**Computed volume per atom and lattice parameter c across crystals with the hcp structure**

The following table gives volume per atom and lattice parameter c for each of 6 crystals with the hcp structure, as calculated at the PBE+D3 level in CP2K 2026.2.

```
crystal	volume per atom (Å³)	c (Å)
Sb	30.1	4.08
Au	17.2	4.82
Zn	14.6	5.02
Mg	22.7	5.18
Lu	27.7	5.36
Cd	22.2	5.82
```

The volume per atom does not follow the lattice parameter c in any evident way for this set of crystals. Of all entries, Zn shows the smallest volume per atom, 14.6 Å³, and Sb the largest, 30.1 Å³.